### Calculated density of states near the Fermi level and work function of films with (001) faces

For 9 films with (001) faces, the density of states near the Fermi level and work function were calculated with PBEsol, using SIESTA 5.4.2. The results are gathered in the table below.

| crystal | crystal structure | film | DOS within 0.2 eV of the Fermi level (states/eV per atom) | work function (eV) |
|---|---|---|---|---|
| Ta2NbSi2Ge4(001) | C222 | 6.7 Å | 1.00 | 4.14 |
| Zr2N(001) | rutile | 4.9 Å | 0.97 | 2.86 |
| CoCuAg(001) | – | 11 Å, Ag at the surface | 0.83 | 4.81 |
| Ni3Sn4(001) | C2/m | 10.0 Å | 0.59 | 4.16 |
| RuO2(001) | rutile | 7.8 Å | 0.49 | 4.20 |
| VO2(001) | rutile | 5.6 Å | 0.49 | 4.71 |
| AuSn2Sb2(001) | C2/c | 6.5 Å | 0.35 | 4.33 |
| Ga(001) | Cmce | 11.2 Å | 0.28 | 4.05 |
| ZrHf2C3(001) | – | 14 Å, Zr at the surface | 0.13 | 3.84 |

If we compare the density of states near the Fermi level with the work function, no clear pattern appears in this set of crystals. Among the crystals in the table, CoCuAg(001) has the largest work function (4.81 eV), and Zr2N(001) has the smallest work function (2.86 eV).